# Calculated change in volume per atom and substitution energy for aluminium-doped crystals that contain oxygen

The table below lists the change in volume per atom and substitution energy of 13 aluminium-doped crystals that contain oxygen, calculated with PET-OMat-S in UPET.

| crystal | crystal structure | defect | change in volume (%) | substitution energy (eV) |
|---|---|---|---|---|
| Si3GeO8 | C2 | Al-doped, cell of 24 atoms | 4.99 | 2.30 |
| SiGeO4 | P-42_1m | Al-doped, cell of 24 atoms | 1.95 | 0.88 |
| SiGeN2O | Cm | Al-doped, cell of 30 atoms | 1.94 | 0.74 |
| Mg2SiSnO6 | R3 | Al-doped, cell of 40 atoms | 1.65 | 0.65 |
| SiO2 | P2_1 | Al-doped, cell of 36 atoms | 1.09 | 1.68 |
| Th2SiGeO8 | I-4m2 | Al-doped, cell of 48 atoms | -0.04 | -2.18 |
| Li2GeO3 | Cmc2_1 | Al-doped, cell of 36 atoms | -0.45 | -1.18 |
| Cu2GeO4 | I4_1/amd | Al-doped, cell of 28 atoms | -0.45 | -2.45 |
| GaAgO2 | Pna2_1 | Al-doped, cell of 32 atoms | -0.98 | -2.92 |
| ZnSnO3 | R-3 | Al-doped, cell of 40 atoms | -1.83 | -2.11 |
| PbTiO3 | I4/m | Al-doped, cell of 40 atoms | -2.55 | -2.43 |
| Cd2SnO4 | Pbam | Al-doped, cell of 28 atoms | -2.86 | -1.27 |
| LiTi2InO6 | R3 | Al-doped, cell of 40 atoms | -2.99 | -3.07 |

No crystal here exceeds Al-doped Si3GeO8 in substitution energy, and none falls below Al-doped LiTi2InO6, whose value of -3.07 eV compares with 2.30 eV for Al-doped Si3GeO8. As a rule, though with exceptions, a crystal whose change in volume per atom is larger also has a higher substitution energy. Compare Al-doped Cu2GeO4 with Al-doped Cd2SnO4. The former has the larger change in volume per atom, -0.45 % against -2.86 %, but its substitution energy is lower, -2.45 eV against -1.27 eV. A similar exception holds for Al-doped SiGeN2O compared with Al-doped SiO2: with 1.94 % against 1.09 %, Al-doped SiGeN2O has the larger change in volume per atom, but its substitution energy is lower, at 0.74 eV as opposed to 1.68 eV for Al-doped SiO2. Taking only the 6 crystals that contain silicon, the substitution energy averages 0.68 eV, whereas the others average -2.20 eV. Defects here carry no charge, and their energies are taken relative to the pure elements with which atoms are exchanged.